Below are calculated mean nearest-neighbour distance and density of states near the Fermi level for 14 films that contain aluminium. The calculations used r2SCAN and ran in the unnamed plane-wave code.

| crystal | crystal structure | film | mean nearest-neighbour distance (Å) | DOS within 0.2 eV of the Fermi level (states/eV per atom) |
|---|---|---|---|---|
| TiAl2(010) | Cmmm | 6.1 Å | 2.729 | 0.39 |
| AlNi(110) | CsCl type | 12.1 Å | 2.447 | 0.46 |
| Al5Cu3Ru2(100) | C2/m | 6.1 Å | 2.461 | 0.45 |
| Y4AlNi3(001) | – | 11 Å, Al at the surface | 2.635 | 0.90 |
| Al2Ag3(111) | – | 12 Å, Al at the surface | 2.833 | 0.31 |
| Al3Ag(11-20) | – | 10 Å, Ag at the surface | 2.736 | 0.41 |
| Al2Cu3Sn(100) | – | 11 Å, Sn at the surface | 2.528 | 0.26 |
| Sc2AlSi2(100) | P4/mbm | 16.4 Å | 2.549 | 0.43 |
| Th4AlGa(101) | – | 9 Å, Ga at the surface | 3.037 | 1.07 |
| Al4CuRu(100) | I422 | 11.9 Å | 2.479 | 0.43 |
| TiAl4(11-20) | R-3m | 4.4 Å | 2.722 | 0.63 |
| Al6Cu3Ir(11-20) | P3m1 | 8.3 Å | 2.453 | 0.25 |
| Mn3Al3Ir2(0001) | – | 8 Å, Al at the surface | 2.447 | 0.85 |
| AlCu(11-20) | WC type | 8.3 Å | 2.478 | 0.34 |

Similar mean nearest-neighbour distance does not mean similar density of states near the Fermi level. Al5Cu3Ru2(100) and Mn3Al3Ir2(0001) show this, with a mean nearest-neighbour distance of 2.461 Å and 2.447 Å but a density of states near the Fermi level of 0.45 states/eV per atom and 0.85 states/eV per atom. In this set, the density of states near the Fermi level does not track the mean nearest-neighbour distance. The two seem unrelated.